### Volume per atom and Young's modulus for crystals of space group Imm2

The table below covers 12 crystals of space group Imm2. For each one it gives the volume per atom and Young's modulus as I computed them with PBE in CP2K.

```
crystal    volume per atom (Å³)  Young's modulus (GPa)
TaNbP2                    15.96                 292.97
Ge9Pb                     25.79                  87.85
Al2GaAs3                  23.73                 100.40
GaIn2As2P                 26.66                  73.46
Cd2HgSeS2                 27.78                  42.96
SiGe9                     23.63                 112.16
AlGaInP3                  22.71                 105.33
Al2GaP3                   20.93                 121.24
Ge3Sn3Pb4                 35.29                  41.13
GaIn2AsN2                 18.36                 116.58
GeSn3Pb2                  36.80                  43.49
Al2GaAsP2                 21.84                 116.61
```

TaNbP2 has the highest Young's modulus in the table at 292.97 GPa, and Ge3Sn3Pb4 has the lowest Young's modulus at 41.13 GPa. As a rough trend, the entries with a larger volume per atom have a lower Young's modulus.

It doesn't hold for every pair. For SiGe9 I get a volume per atom of 23.63 Å³ and a Young's modulus of 112.16 GPa, for AlGaInP3 a volume per atom of 22.71 Å³ and a Young's modulus of 105.33 GPa, so SiGe9 has the larger volume per atom but its Young's modulus is higher. Taking only the 5 crystals that contain phosphorus, the average Young's modulus is 141.92 GPa. The remaining crystals average 77.80 GPa.